## Calculated change in volume per atom, density of states near the Fermi level and distance to the site's neighbours for point defects in crystals that contain zirconium

We use the unnamed code to calculate, with PBEsol, the change in volume per atom, density of states near the Fermi level and distance to the site's neighbours of 7 point defects in crystals that contain zirconium. The table collects the results.

| crystal | crystal structure | defect | change in volume (%) | DOS within 0.4 eV of the Fermi level (states/eV per atom) | mean distance to neighbours (Å) |
|---|---|---|---|---|---|
| Zr2Al4C5 | R-3m | B-doped, cell of 33 atoms | 1.4 | 0.22 | 2.08 |
| ZrHfN2 | P-6m2 | 25% C | 2.0 | 0.26 | 2.27 |
| ZrN | rock salt | In-doped, cell of 32 atoms | 0.5 | 0.30 | 2.28 |
| Zr4HfN4 | I4/m | Bi-doped, cell of 36 atoms | 1.6 | 0.37 | 2.46 |
| ZrTiN2 | C2 | W-doped, cell of 32 atoms | 0.2 | 0.39 | 2.17 |
| Zr3O | P6_322 | F-doped, cell of 24 atoms | 0.8 | 0.68 | 2.33 |
| ZrHfV4 | F-43m | Nb-doped, cell of 24 atoms | -0.8 | 1.71 | 3.00 |

Where the distance to the site's neighbours is larger, the density of states near the Fermi level tends to be higher too. In-doped ZrN and W-doped ZrTiN2 break the tendency. The distance to the site's neighbours is larger for In-doped ZrN (2.28 Å, against 2.17 Å), while the density of states near the Fermi level is lower for In-doped ZrN (0.30 states/eV per atom, against 0.39 states/eV per atom). The 4 crystals that contain nitrogen have a mean density of states near the Fermi level of 0.33 states/eV per atom, while the others average 0.87 states/eV per atom. Nb-doped ZrHfV4 has the highest density of states near the Fermi level in the table, 1.71 states/eV per atom, and B-doped Zr2Al4C5 has the lowest density of states near the Fermi level, 0.22 states/eV per atom.